Crystals that contain lutetium: shear modulus, density and bulk modulus

We calculated the shear modulus, density and bulk modulus of 14 crystals that contain lutetium. The method was MACE-MPA-0, and the program was MACE 0.3.16.

```
crystal           structure  shear modulus (GPa)  density (g/cm³)  bulk modulus (GPa)
LuPtBi         half-Heusler                 31.6             13.1              105.21
LuBi2                  Cmce                 18.8             11.0               53.30
Lu2In3Co           P6_3/mmc                 38.7              9.7               76.52
Lu3Y3Ta2O14              C2                 82.3              7.8              140.97
Lu4ScAl2GaO12            R3                 81.0              7.5              178.97
Ba2LuNbO6             Fm-3m                 81.2              7.0              143.60
LaLuB8               Pmc2_1                122.5              6.3              184.74
LuAlGa2O6                Cm                 65.0              6.2              140.68
La6LuYO12               R-3                 43.8              6.1              110.05
LuYB8                Pmc2_1                122.8              5.8              189.56
Lu2ZnS4              spinel                 29.9              5.7               69.03
LuScAl2O6            P2_1/c                 66.6              5.5              145.80
LuScGe2O7                C2                 51.3              5.4              139.93
LiLu4AlS8             F-43m                 27.0              5.1               57.14
```

The shear modulus of LuYB8 is the highest in this set, at 122.8 GPa. At the other end, LuBi2 has a shear modulus of 18.8 GPa. Sorting by shear modulus roughly sorts the crystals by bulk modulus as well. Where the shear modulus is higher, the bulk modulus is usually higher. The trend does not hold for Lu3Y3Ta2O14 and Lu4ScAl2GaO12. Lu3Y3Ta2O14 has a higher shear modulus than Lu4ScAl2GaO12 (82.3 GPa and 81.0 GPa). Its bulk modulus of 140.97 GPa is still lower than the 178.97 GPa of Lu4ScAl2GaO12.